# Table of elastic constant C44 and mean nearest-neighbour distance for crystals of space group P4/mmm

Each row is one of 13 crystals of space group P4/mmm. The columns give the elastic constant C44 and mean nearest-neighbour distance. These are calculated values (PBEsol, VASP).

```
crystal,C44 (GPa),mean nearest-neighbour distance (Å)
TaPt,169.8,2.79
Hf2NiRu,63.6,2.74
Al3Cu,46.1,2.63
NiW,168.2,2.63
Ta2Cu,43.1,2.57
RbCu4S3,24.4,2.44
BaAlS2F,67.9,2.39
FeSi2,115.8,2.34
NaLiH2,30.0,2.23
ZrAlC2,87.5,2.21
TaWC2,170.0,2.20
Sr2InSbO6,36.9,2.15
TiMoN2,105.6,2.12
```

The mean nearest-neighbour distance does not tell you much about the elastic constant C44 here. We see no clear trend. Group the crystals by whether they contain copper. The 3 that do have a mean elastic constant C44 of 37.9 GPa. Those that do not have a mean of 101.5 GPa. Of all crystals in the table, TaWC2 has the highest elastic constant C44 (170.0 GPa). RbCu4S3 has the lowest elastic constant C44 (24.4 GPa).